# Table of band gap and volume per atom for crystals that contain oxygen

Listed here are 10 crystals that contain oxygen with their band gap and volume per atom. The values come from calculations with r2SCAN, run in GPAW 26.7.0.

```
crystal            band gap (eV)  volume per atom (Å³)
Ba2CoMoO6 (Fm-3m)            0.0                  13.1
Nb3VO8 (Cmmm)                0.0                  11.4
ZnCd3O4 (P-43m)              0.2                  15.0
CuBiO2 (Immm)                0.9                  16.5
SrTiAl2O6 (I-42m)            1.7                  10.0
Na2HgO2 (I4/mmm)             2.1                  15.4
LaAl2Cu3O6 (C2/m)            2.2                  12.2
Ba2TaBiO6 (Fm-3m)            3.0                  16.0
LaScNb2O8 (I-4)              4.0                  12.5
Zr3SiO8 (P-43m)              4.4                  10.6
```

Of the crystals listed, CuBiO2 has the largest volume per atom, 16.5 Å³, and SrTiAl2O6 the smallest, 10.0 Å³. In this set, the band gap does not follow the volume per atom in any recognizable way.